Mean nearest-neighbour distance and electron affinity of films with (100) faces

Listed here are 13 films with (100) faces together with their mean nearest-neighbour distance and electron affinity, each value having been calculated at the r2SCAN+rVV10 level in the unnamed plane-wave code.

```
crystal         crystal structure    film  mean nearest-neighbour distance (Å)  electron affinity (eV)
WO3(100)                   P4/ncc   5.2 Å                                1.754                    5.52
BeCdSn2P4(100)                I-4  14.2 Å                                2.313                    4.73
InTlS2(100)                I4/mcm  15.5 Å                                2.686                    4.70
CeCo2Si2(100)              I4/mmm   3.9 Å                                2.179                    3.94
GaAg2BS4(100)                 I-4   5.5 Å                                2.089                    3.79
Ca2SnO4(100)                 Pbam   5.7 Å                                2.103                    3.60
Bi2SO2(100)                  Pnnm   3.8 Å                                2.240                    3.14
TiSi(100)                    Pnma   6.5 Å                                2.433                    2.98
Li3PS4(100)                 I-42m   5.5 Å                                2.140                    2.88
LaZnPO(100)                P4/nmm  12.0 Å                                2.348                    2.62
Ca4As2O(100)               I4/mmm   4.5 Å                                2.556                    2.08
Sr3SiO(100)                  Pnma  14.1 Å                                2.637                    1.72
BeO(100)                 P4_2/mnm  11.5 Å                                1.578                    0.78
```

No clear relation between the mean nearest-neighbour distance and the electron affinity appears in this table. The electron affinity ranges from 0.78 eV for BeO(100) to 5.52 eV for WO3(100). Although the mean nearest-neighbour distance of BeCdSn2P4(100) (2.313 Å) is close to that of LaZnPO(100) (2.348 Å), the two differ markedly in electron affinity, with 4.73 eV and 2.62 eV.